For 10 phosphorus-doped crystals, the change in volume per atom and gap between filled and empty levels given here were computed at the HSE06 level using VASP.

```
crystal   crystal structure                     defect  change in volume (%)  gap between filled and empty levels (eV)
Mg3BN3               P4/mmm  P-doped, cell of 56 atoms                   3.7                                      0.68
Zr3GeO8               I-42m  P-doped, cell of 24 atoms                   9.1                                      1.64
Li3NbO4               I-43m  P-doped, cell of 32 atoms                   7.1                                      1.40
GeN2                   Pa-3  P-doped, cell of 24 atoms                   0.2                                      0.00
InAgSe2               I-42d  P-doped, cell of 40 atoms                  -0.9                                      0.00
Al2O3                  R-3c  P-doped, cell of 40 atoms                   2.2                                      4.86
Mg8SiGe3              Pm-3m  P-doped, cell of 24 atoms                  -1.4                                      0.00
Al6C3N2                R-3m  P-doped, cell of 44 atoms                   2.6                                      0.00
PbTe              rock salt  P-doped, cell of 32 atoms                  -0.1                                      0.00
In2O3                  R-3c  P-doped, cell of 30 atoms                   5.1                                      0.82
```

Crystals with a larger change in volume per atom tend to have a larger gap between filled and empty levels as well, although the trend is not without exceptions. P-doped In2O3 and P-doped Al2O3 run counter to this tendency. P-doped In2O3 has the larger change in volume per atom of the two, 5.1 % against 2.2 %, but a smaller gap between filled and empty levels, 0.82 eV against 4.86 eV. The 4 crystals that contain oxygen have a mean change in volume per atom of 5.9 %, compared with 0.7 % for the others. The largest change in volume per atom in the table belongs to P-doped Zr3GeO8 (9.1 %), and the smallest to P-doped Mg8SiGe3 (-1.4 %).